**Crystals that contain aluminium: maximum atomic spin moment and density of states near the Fermi level**

The numbers in this table are calculated, not measured: maximum atomic spin moment and density of states near the Fermi level for 12 crystals that contain aluminium, from PBEsol runs in VASP.

| crystal | structure | max. spin moment of an atom (μB) | DOS within 0.2 eV of the Fermi level (states/eV per atom) |
|---|---|---|---|
| MnAlNi2 | Heusler | 3.264 | 0.666 |
| CrAl2FeCo4 | R-3m | 2.681 | 0.599 |
| MnAlSn | P4/nmm | 2.065 | 0.589 |
| MnAlRu6 | P4/mmm | 1.525 | 1.163 |
| AlCo2Cu2 | Imm2 | 1.487 | 0.664 |
| AlCoCuIr | I-4m2 | 1.319 | 0.969 |
| Al3Co4 | I4/mmm | 1.262 | 1.046 |
| Ti2MnAl2FePt2 | P-4m2 | 1.220 | 0.270 |
| YTiAl2O6 | R32 | 0.917 | 0.282 |
| Al2CoNi | P2/m | 0.546 | 0.724 |
| Al4CoNiPd2 | I4mm | 0.432 | 0.520 |
| Mn3Al | Pm-3n | 0.207 | 1.409 |

Of all crystals in the table, Mn3Al has the highest density of states near the Fermi level (1.409 states/eV per atom) and Ti2MnAl2FePt2 the lowest density of states near the Fermi level (0.270 states/eV per atom). We see no clear connection between density of states near the Fermi level and maximum atomic spin moment for these crystals. A close match in density of states near the Fermi level doesn't mean a close maximum atomic spin moment. Compare MnAlNi2 (0.666 states/eV per atom, 3.264 μB) with AlCo2Cu2 (0.664 states/eV per atom, 1.487 μB).